Films with (100) faces: electron affinity and minimum direct gap

Calculated with SCAN in VASP, the electron affinity and minimum direct gap of 9 films with (100) faces are collected in the table below. Before these calculations, all structures were relaxed with PBEsol.

| crystal | crystal structure | film | electron affinity (eV) | minimum direct gap (eV) |
|---|---|---|---|---|
| RbNaLi2O2(100) | Pmn2_1 | 6.9 Å | 1.237 | 1.8 |
| RbLiSe(100) | P4/nmm | 16.0 Å | 1.436 | 2.7 |
| SiO2(100) | P4_12_12 | 5.0 Å | 2.643 | 6.4 |
| BaBiBrO2(100) | I4mm | 4.1 Å | 2.778 | 3.0 |
| MgZnO2(100) | Pmn2_1 | 9.8 Å | 3.417 | 2.6 |
| AlIn4As3P2(100) | C2 | 14.0 Å | 3.494 | 1.2 |
| Ga3Sb2As(100) | I-4m2 | 10.6 Å | 4.134 | 0.5 |
| NbNO(100) | I4_1md | 5.9 Å | 4.904 | 1.6 |
| GeSnO4(100) | Cmmm | 12.9 Å | 7.246 | 1.2 |

Crystals with a larger minimum direct gap mostly have a smaller electron affinity. Against the tendency, BaBiBrO2(100) has a larger minimum direct gap than RbNaLi2O2(100) (3.0 eV against 1.8 eV) and still an electron affinity that is larger, 2.778 eV against 1.237 eV. Of all entries, GeSnO4(100) has the largest electron affinity, at 7.246 eV, and RbNaLi2O2(100) the smallest, at 1.237 eV.